## Sheets that contain germanium: effective electron mass and band gap

For 8 sheets that contain germanium, the effective electron mass and band gap were calculated with LDA using GPAW 26.7.0 with local orbitals, and the results are collected below. The crystal structures were relaxed with rev-vdW-DF2 before these calculations.

| crystal | form | electron mass (mₑ) | band gap (eV) |
|---|---|---|---|
| GeS | single layer | 0.25 | 1.5 |
| Ge2SeS | single layer | 0.23 | 1.2 |
| Ge3SnSe4 | single layer | 0.18 | 1.0 |
| Ge4TeSeS2 | 2 layers | 0.18 | 0.9 |
| GeSnS2 | 2 layers | 0.24 | 0.8 |
| ScGe2SbSe5 | single layer | 0.79 | 0.8 |
| Ge5Sn3Se5S3 | 2 layers | 0.24 | 0.7 |
| Ge2Sn2TeS3 | single layer | 0.21 | 0.3 |

The effective electron mass and the band gap vary largely independently of each other across the table.